Listed are 15 crystals that contain iodine with their band gaps, as calculated in CP2K with rev-vdW-DF2. The structures used here came from an earlier relaxation with PBEsol. The mean atomic mass was not calculated but followed from the formula.

| crystal | structure | mean atomic mass (u) | band gap (eV) |
|---|---|---|---|
| Li4ICl3 | Pm-3m | 32.63 | 5.389 |
| Li2ICl | P4/mmm | 44.06 | 4.550 |
| LiI | rock salt | 66.92 | 4.391 |
| Li4I3Cl | Pm-3m | 55.49 | 4.233 |
| KLiIBr | R3m | 63.21 | 3.563 |
| K2Li3TlI3Br3 | Cm | 76.98 | 3.342 |
| KLi3Tl2I3Br3 | Cm | 90.76 | 2.544 |
| LiTlIBr | R3m | 104.53 | 1.841 |
| MgScSe2I | I-4m2 | 70.82 | 1.568 |
| SnPI | Cm | 92.19 | 0.423 |
| Sn4P4I3Br | Cm | 88.28 | 0.350 |
| Sn4P4IBr3 | P1 | 80.45 | 0.348 |
| Sn2P2IBr | Cm | 84.36 | 0.348 |
| Cs2GeSnI6 | R3m | 121.86 | 0.307 |
| Ta3NbSe16I2 | F222 | 97.87 | 0.213 |

Of the crystals listed, Li4ICl3 had the largest band gap, 5.389 eV, and Ta3NbSe16I2 the smallest band gap, 0.213 eV. On the whole, a higher mean atomic mass went with a smaller band gap in this table. Against this tendency, LiTlIBr had a higher mean atomic mass than Sn4P4IBr3 (104.53 u and 80.45 u) but a larger band gap (1.841 eV and 0.348 eV). The tendency also failed for SnPI compared with Sn2P2IBr: the mean atomic mass was 92.19 u for SnPI and 84.36 u for Sn2P2IBr, so SnPI had the higher mean atomic mass, but the band gap of SnPI (0.423 eV) was larger than that of Sn2P2IBr (0.348 eV). A mean band gap of 3.732 eV was found for the 8 crystals that contain lithium, and of 0.508 eV for the others. It remains open from these calculations whether all the crystals can be made. Several are only hypothetical.